**Films that contain carbon, calculated density of states near the Fermi level and work function**

The table lists density of states near the Fermi level and work function for 9 films that contain carbon, calculated with PBE in GPAW with local orbitals.

| crystal | crystal structure | film | DOS within 0.2 eV of the Fermi level (states/eV per atom) | work function (eV) |
|---|---|---|---|---|
| WSiC2(11-20) | P6_3mc | 4.7 Å | 0.33 | 4.688 |
| Si6Ge2SnC3(010) | Cm | 10.8 Å | 0.24 | 4.649 |
| SiC(010) | Cm | 7.0 Å | 0.18 | 4.622 |
| TaNb2C3(10-10) | P-3m1 | 5.5 Å | 0.37 | 4.077 |
| NbSiC2(11-20) | R3m | 8.0 Å | 0.30 | 4.022 |
| TaSiC2(11-20) | R3m | 9.6 Å | 0.25 | 4.021 |
| TaNbC(11-20) | P3m1 | 6.3 Å | 0.93 | 3.480 |
| ZrC(110) | rock salt | 5.0 Å | 0.54 | 3.454 |
| Nb2C(11-20) | CdI2 type | 6.3 Å | 0.86 | 3.349 |

- On the whole, density of states near the Fermi level runs against work function: the larger the work function, the lower the density of states near the Fermi level, with exceptions.
- One exception: the work function of WSiC2(11-20) is larger than that of SiC(010), 4.688 eV against 4.622 eV, yet its density of states near the Fermi level, 0.33 states/eV per atom, is higher than 0.18 states/eV per atom.
- TaNb2C3(10-10) and TaSiC2(11-20) give another counterexample. The work function of TaNb2C3(10-10), 4.077 eV, is larger than the 4.021 eV of TaSiC2(11-20), while the density of states near the Fermi level of TaNb2C3(10-10), 0.37 states/eV per atom, is higher than the 0.25 states/eV per atom of TaSiC2(11-20).
- Density of states near the Fermi level averages 0.26 states/eV per atom over the 5 crystals that contain silicon and 0.68 states/eV per atom over the remaining ones.
- The highest density of states near the Fermi level belongs to TaNbC(11-20) (0.93 states/eV per atom), the lowest density of states near the Fermi level to SiC(010) (0.18 states/eV per atom).